We use GPAW with PBEsol+D3 to calculate the minimum direct gaps of 9 crystals that contain oxygen. The table shows the results. Before these calculations, we relax the crystal structures with PBEsol. We do not calculate the mean atomic mass. We take it from the formula of each crystal.

```
crystal     structure  mean atomic mass (u)  minimum direct gap (eV)
Sb2O3            Pccn                  58.3                      2.0
GaInO3           C2/m                  46.5                      1.5
CaZn3O4          P3m1                  37.5                      1.0
SnSiO4         P2_1/c                  35.1                      1.9
LiAl4Cu3O8         C2                  27.1                      1.4
KCuH2O2            C2                  22.8                      2.4
MgAl2O4        spinel                  20.3                      5.2
NaCuH2O2           C2                  20.1                      2.3
SiO2           P3_221                  20.0                      6.1
```

Most crystals follow one pattern here: the larger the minimum direct gap, the lower the mean atomic mass. The trend breaks for Sb2O3 and LiAl4Cu3O8. Although the minimum direct gap of Sb2O3 is larger (2.0 eV, compared with 1.4 eV for LiAl4Cu3O8), the mean atomic mass of Sb2O3 is higher (58.3 u, compared with 27.1 u). Of all the crystals here, SiO2 shows the largest minimum direct gap, at 6.1 eV, while CaZn3O4 shows the smallest minimum direct gap, at 1.0 eV.